Crystals of space group R3m: minimum optical phonon frequency, elastic constant C13, formation energy and volume per atom

Table 1 lists the minimum optical phonon frequency, elastic constant C13, formation energy and volume per atom of 11 crystals of space group R3m, calculated at the MACE-MPA-0 level with MACE 0.3.16.

```json
[
  {"crystal": "B2PN", "min. optical phonon at Γ (cm⁻¹)": 285.7, "C13 (GPa)": 146.8, "formation energy (eV/atom)": -0.3156, "volume per atom (Å³)": 9.0},
  {"crystal": "LiGaTe2", "min. optical phonon at Γ (cm⁻¹)": 40.5, "C13 (GPa)": 15.6, "formation energy (eV/atom)": -0.5763, "volume per atom (Å³)": 30.5},
  {"crystal": "PtPbTeS", "min. optical phonon at Γ (cm⁻¹)": 19.0, "C13 (GPa)": 53.0, "formation energy (eV/atom)": -0.2195, "volume per atom (Å³)": 24.3},
  {"crystal": "Al2Ga3SbAs4", "min. optical phonon at Γ (cm⁻¹)": 37.7, "C13 (GPa)": 36.0, "formation energy (eV/atom)": -0.3459, "volume per atom (Å³)": 24.6},
  {"crystal": "Al2Ga3Bi2P3", "min. optical phonon at Γ (cm⁻¹)": 30.3, "C13 (GPa)": 36.5, "formation energy (eV/atom)": -0.1620, "volume per atom (Å³)": 25.5},
  {"crystal": "TaGaC2", "min. optical phonon at Γ (cm⁻¹)": 81.0, "C13 (GPa)": 108.5, "formation energy (eV/atom)": 0.2822, "volume per atom (Å³)": 13.4},
  {"crystal": "Si6Ge3SnC4", "min. optical phonon at Γ (cm⁻¹)": 16.4, "C13 (GPa)": 69.4, "formation energy (eV/atom)": 0.1099, "volume per atom (Å³)": 14.7},
  {"crystal": "ScBAsP", "min. optical phonon at Γ (cm⁻¹)": 71.4, "C13 (GPa)": 32.2, "formation energy (eV/atom)": -0.2669, "volume per atom (Å³)": 18.4},
  {"crystal": "Ga3In2N5", "min. optical phonon at Γ (cm⁻¹)": 56.5, "C13 (GPa)": 62.5, "formation energy (eV/atom)": -0.2250, "volume per atom (Å³)": 13.4},
  {"crystal": "AlBiSbAs", "min. optical phonon at Γ (cm⁻¹)": 29.3, "C13 (GPa)": 20.6, "formation energy (eV/atom)": 0.1219, "volume per atom (Å³)": 25.9},
  {"crystal": "CdGeTeSe", "min. optical phonon at Γ (cm⁻¹)": 36.9, "C13 (GPa)": -0.9, "formation energy (eV/atom)": -0.2757, "volume per atom (Å³)": 26.7}
]
```

At 146.8 GPa, the elastic constant C13 of B2PN is the highest in the table. That of CdGeTeSe, −0.9 GPa, is the lowest. There is a clear tendency for the elastic constant C13 to be lower in crystals whose volume per atom is larger. Exceptions do occur. Al2Ga3Bi2P3 has a larger volume per atom than ScBAsP (25.5 Å³ against 18.4 Å³), yet its elastic constant C13 is higher (36.5 GPa against 32.2 GPa).